## Lattice parameter a and formation energy across crystals of space group I4mm that contain copper, calculated values

The table below lists the lattice parameter a and formation energy of 14 crystals of space group I4mm that contain copper, which I calculated with PBE in SIESTA. These results say nothing about whether each crystal can be made. Some of the listed ones exist only on paper.

| crystal | a (Å) | formation energy (eV/atom) |
|---|---|---|
| InCu2Au2Bi | 4.21 | -0.01 |
| InCu2AgAu2 | 4.00 | 0.03 |
| BaZrCuO4 | 3.85 | -2.34 |
| InCuSn | 3.22 | 0.14 |
| Cu2AuPdSn2 | 4.00 | -0.15 |
| NiCu2AuSn2 | 3.89 | -0.02 |
| AlIn3Ni2Cu2 | 4.42 | -0.02 |
| Cu2AgAuSn2 | 4.19 | 0.02 |
| InCu2Au2Sn | 4.08 | -0.08 |
| InCu2Au2Sb | 4.16 | -0.04 |
| InCu2AuSn2 | 4.37 | 0.04 |
| Al3InNi2Cu2 | 4.21 | -0.30 |
| AlCuPtRu2 | 2.95 | -0.11 |
| AlCuSn | 3.06 | 0.11 |

- The lattice parameter a ranges from 2.95 Å for AlCuPtRu2 to 4.42 Å for AlIn3Ni2Cu2.
- I see no clear relation between formation energy and lattice parameter a in this table.
- Crystals that contain gold (8 of them) average 4.11 Å in lattice parameter a, while the remaining ones average 3.62 Å.